**Crystals that contain silver compared by Fermi velocity and density of states near the Fermi level**

Here are 10 crystals that contain silver. Their Fermi velocity and density of states near the Fermi level were calculated with LAK in VASP. The structures were relaxed with PBEsol beforehand. The mean atomic mass is not a computed result, it follows from the formula.

```
crystal	structure	mean atomic mass (u)	mean Fermi velocity (×10⁵ m/s)	DOS within 0.2 eV of the Fermi level (states/eV per atom)
AlCo2Ag	Heusler	63	4.27	0.65
MgAg	R-3m	66	12.73	0.27
MgScAg2	Heusler	71	5.63	0.60
CoAg	NiAs type	83	6.12	0.43
AgMo3	P4/mmm	99	3.70	0.89
NbAg	P4/mmm	100	5.50	0.91
TiCuAgW	P4mm	101	2.81	0.93
AgRu	Cmmm	104	6.85	0.59
Ag3Sn	Fm-3m	111	12.69	0.21
Ag3Au	P-6m2	130	13.88	0.25
```

At 13.88 ×10⁵ m/s, the Fermi velocity of Ag3Au is the highest here. The Fermi velocity of TiCuAgW, 2.81 ×10⁵ m/s, is the lowest. The density of states near the Fermi level and the Fermi velocity tend to move in opposite directions: higher density of states near the Fermi level, lower Fermi velocity. One exception is MgAg. Its density of states near the Fermi level is higher than that of Ag3Sn (0.27 states/eV per atom vs 0.21 states/eV per atom), but its Fermi velocity is higher (12.73 ×10⁵ m/s vs 12.69 ×10⁵ m/s).